# Lattice parameter c and band gap of crystals of space group I4/mcm that contain oxygen

For 6 crystals of space group I4/mcm that contain oxygen we calculated the lattice parameter c and band gap with SCAN, using VASP, and collected the results in the table below. Unlike the other columns, the mean atomic mass does not come from the calculations but from the formula of each crystal.

```
crystal,mean atomic mass (u),c (Å),band gap (eV)
ScAlO3,23.99,7.16,3.208
AlGaO3,28.94,6.73,1.029
SrTiO3,36.70,7.82,2.309
AlInO3,37.96,7.17,1.318
SrRuO3,47.34,7.97,0.000
AlBiO3,56.79,7.60,1.859
```

- SrRuO3 has the largest lattice parameter c in the table, at 7.97 Å. The smallest lattice parameter c belongs to AlGaO3, at 6.73 Å.
- As a rule, the lattice parameter c is larger where the mean atomic mass is higher. This is a tendency, not a strict law.
- Compare AlGaO3 with ScAlO3. Although AlGaO3 has the higher mean atomic mass (28.94 u, against 23.99 u), its lattice parameter c of 6.73 Å is smaller than the 7.16 Å of ScAlO3.